Calculations with optB88-vdW in SIESTA gave the band gap and density shown here. The table contains 8 crystals of space group P6_3mc. The mean atomic mass follows directly from the formula of each crystal.

| crystal | mean atomic mass (u) | band gap (eV) | density (g/cm³) |
|---|---|---|---|
| MoN | 55.0 | 0.0 | 8.917 |
| HfS2 | 80.9 | 1.0 | 5.989 |
| AlGa2N3 | 34.7 | 2.3 | 5.021 |
| NbSiC2 | 36.3 | 0.0 | 4.763 |
| Zn2SeS | 60.4 | 1.4 | 4.527 |
| AlGa2As3 | 65.2 | 0.3 | 4.492 |
| ZrS2 | 51.8 | 0.8 | 3.757 |
| AlGa2P3 | 43.2 | 1.4 | 3.365 |

The band gap varies without a clear pattern when the crystals are compared by density. Consider the series AlGa2N3 2.3 eV, AlGa2P3 1.4 eV, AlGa2As3 0.3 eV. One element moves down its group, and the band gap falls at every step. The density is almost equal for Zn2SeS (4.527 g/cm³) and AlGa2As3 (4.492 g/cm³). The band gap is 1.4 eV for Zn2SeS and 0.3 eV for AlGa2As3. Split the table by whether the crystals contain gallium. The 3 that do have a mean band gap of 1.3 eV. The others average 0.6 eV.